Below are the maximum atomic spin moment and density of states near the Fermi level of 9 point defects in crystals that contain manganese, all calculated with r2SCAN+rVV10 in the unnamed plane-wave code. Relaxation of the structures was done earlier, with r2SCAN.

| crystal | crystal structure | defect | max. spin moment of an atom (μB) | DOS within 0.4 eV of the Fermi level (states/eV per atom) |
|---|---|---|---|---|
| MnPt8 | I4/mmm | Co-doped, cell of 27 atoms | 4.1 | 0.956 |
| MnNi4Pd2Pt | P4mm | Ir-doped, cell of 32 atoms | 3.8 | 0.907 |
| Mn2CoNi9 | P4/mmm | Mo-doped, cell of 48 atoms | 3.7 | 0.766 |
| Mn3Co2Ni7 | P2/m | Ni vacancy (site 5 of 5), cell of 23 atoms | 3.6 | 0.709 |
| MnNi3 | Cu3Au type | Fe-doped, cell of 32 atoms | 3.6 | 0.629 |
| MnAl | P4/mmm | Ge-doped, cell of 32 atoms | 2.9 | 0.501 |
| MnGaGe | P4/nmm | Pb-doped, cell of 24 atoms | 3.5 | 0.444 |
| Mn3Al10 | P6_3/mmc | far pair of Ga dopants, cell of 26 atoms | 2.2 | 0.395 |
| Mn3N2 | I4/mmm | Cu-doped, cell of 40 atoms | 3.5 | 0.297 |

Crystals with a higher density of states near the Fermi level mostly have a larger maximum atomic spin moment as well, though not in every case. Ge-doped MnAl and Cu-doped Mn3N2 go the other way. The density of states near the Fermi level is 0.501 states/eV per atom for Ge-doped MnAl and 0.297 states/eV per atom for Cu-doped Mn3N2, so higher for Ge-doped MnAl, but the maximum atomic spin moment of Ge-doped MnAl is smaller, 2.9 μB against 3.5 μB. Co-doped MnPt8 has the largest maximum atomic spin moment in the table, at 4.1 μB, and Mn3Al10 (far pair of Ga dopants) the smallest, at 2.2 μB.